**Calculated minimum direct gap, volume per atom and lattice parameter c for crystals of space group P2_1 that contain oxygen**

The table below lists the minimum direct gap, volume per atom and lattice parameter c of 9 crystals of space group P2_1 that contain oxygen, all calculated with r2SCAN in the unnamed plane-wave code.

```
crystal  minimum direct gap (eV)  volume per atom (Å³)  c (Å)
YNbO4                        3.4                 11.99   5.38
HfSiN2O                      4.2                 15.49   5.93
ZrHfO4                       4.3                 11.67   5.31
YTaO4                        3.8                 11.85   5.37
CsPH2O4                      6.1                 14.67   7.92
HfSiO4                       5.3                 20.11   7.83
TiSiO4                       4.6                 20.46   5.58
NbAlO4                       3.2                  9.81   5.13
SiGeN2O                      4.5                 12.81   5.37
```

Next, compare lattice parameter c and volume per atom. In this table, a larger lattice parameter c usually goes along with a larger volume per atom. Exceptions do occur, such as CsPH2O4 compared with TiSiO4. With 7.92 Å against 5.58 Å, CsPH2O4 has the larger lattice parameter c, but its volume per atom (14.67 Å³) is smaller than that of TiSiO4 (20.46 Å³). Even with almost the same lattice parameter c, 7.92 Å for CsPH2O4 and 7.83 Å for HfSiO4, these two crystals differ clearly in volume per atom, at 14.67 Å³ and 20.11 Å³. Among these crystals, CsPH2O4 has the largest lattice parameter c (7.92 Å). The smallest value, 5.13 Å, is found for NbAlO4.